## Defect formation energy and outward shift of the neighbours of point defects in crystals that contain silicon

For this table I ran SevenNet with SevenNet-0 on 17 point defects in crystals that contain silicon and took their defect formation energy and outward shift of the neighbours from the output.

| crystal | crystal structure | defect | defect formation energy (eV) | mean outward shift of neighbours (Å) |
|---|---|---|---|---|
| SiGe3 | R-3m | Si vacancy, cell of 71 atoms | 1.60 | −0.280 |
| Si2N2O | Cmc2_1 | N vacancy, cell of 29 atoms | 5.20 | −0.164 |
| Si2GeC | R3m | C-on-Ge antisite, cell of 28 atoms | −1.47 | −0.395 |
| Si3N4 | P6_3/m | N vacancy (site 1 of 2), cell of 27 atoms | 3.42 | −0.117 |
| YPt2Si2 | P4/nmm | Pt vacancy (5-fold site), cell of 29 atoms | 2.45 | −0.177 |
| Si | diamond | Si vacancy, cell of 31 atoms | 2.17 | −0.162 |
| CoNi3Si8 | I4/mmm | Si vacancy, cell of 23 atoms | 0.57 | 0.131 |
| Si3SnC4 | P-43m | Si vacancy, cell of 31 atoms | 7.92 | 0.172 |
| TiSi2O6 | C222 | Si-on-Ti antisite, cell of 36 atoms | 1.06 | −0.170 |
| MgSiN2 | Pna2_1 | N vacancy (site 1 of 2), cell of 31 atoms | 5.78 | −0.071 |
| SiGeO4 | Pc | O vacancy (site 4 of 4), cell of 23 atoms | 4.25 | −0.296 |
| Si4GeSn | C222_1 | Si vacancy (next to 2 Ge and 2 Sn), cell of 23 atoms | 0.77 | −0.254 |
| SiGe4SnN8 | C2/m | Si-on-Ge antisite (6-fold site), cell of 28 atoms | −1.98 | −0.065 |
| Si3Ge3SnC | R3m | C-on-Si antisite, cell of 32 atoms | 1.95 | −0.323 |
| SiGeSnO6 | P1 | O vacancy (site 1 of 6), cell of 26 atoms | 4.10 | −0.114 |
| Si3H | – | H vacancy, sheet, cell of 31 atoms | 0.62 | −0.063 |
| SiGe5Sn2 | R3m | Ge-on-Sn antisite (next to 1 Ge and 3 Sn), cell of 32 atoms | −0.15 | −0.147 |

Of all the crystals here, the Si vacancy in Si3SnC4 has the largest outward shift of the neighbours, 0.172 Å, and the C-on-Ge antisite in Si2GeC the smallest outward shift of the neighbours, −0.395 Å. As far as I can tell, knowing the outward shift of the neighbours of a crystal in this set tells you little about its defect formation energy. I averaged the outward shift of the neighbours separately: −0.234 Å for the 8 crystals that contain germanium, and −0.069 Å for the rest.

The defect energies assume neutral defects and atoms exchanged with the pure elements.